# Crystals that contain silicon and their calculated density and volume per atom

Listed here are 8 crystals that contain silicon with their density and volume per atom, calculated at the revPBE level using SIESTA.

\begin{tabular}{lrr}
\hline
crystal & density (g/cm³) & volume per atom (Å³) \\
\hline
CoNiSi (P6\_3/mmc) & 7.35 & 10.98 \\
ZrCo2Si2 (I4/mmm) & 6.39 & 13.79 \\
RuSi2 (fluorite) & 5.56 & 15.65 \\
Ti3NbSi4 (Pmmm) & 4.74 & 15.28 \\
HfSi5Ge5C (Cm) & 4.51 & 21.27 \\
Si3Ge4Sn (P-43m) & 4.13 & 24.79 \\
ZnSiP2 (I-42d) & 3.23 & 20.00 \\
SiS2 (I-42d) & 2.11 & 24.23 \\
\hline
\end{tabular}

At 24.79 Å³, the volume per atom of Si3Ge4Sn is the largest in the set. The smallest volume per atom belongs to CoNiSi, with 10.98 Å³. The table shows a general trend of lower densities in crystals with larger volumes per atom. The tendency does not hold for RuSi2 and Ti3NbSi4. The volume per atom is 15.65 Å³ for RuSi2 and 15.28 Å³ for Ti3NbSi4, so it is larger for RuSi2, whereas the density of RuSi2 (5.56 g/cm³) is higher than that of Ti3NbSi4 (4.74 g/cm³). Although the atoms of RuSi2 take up more room than those of Ti3NbSi4, RuSi2 has the higher density, because its mean atomic mass is 52.4 u compared with 43.6 u.

revPBE usually gives volumes slightly larger than measured, and therefore densities slightly too low.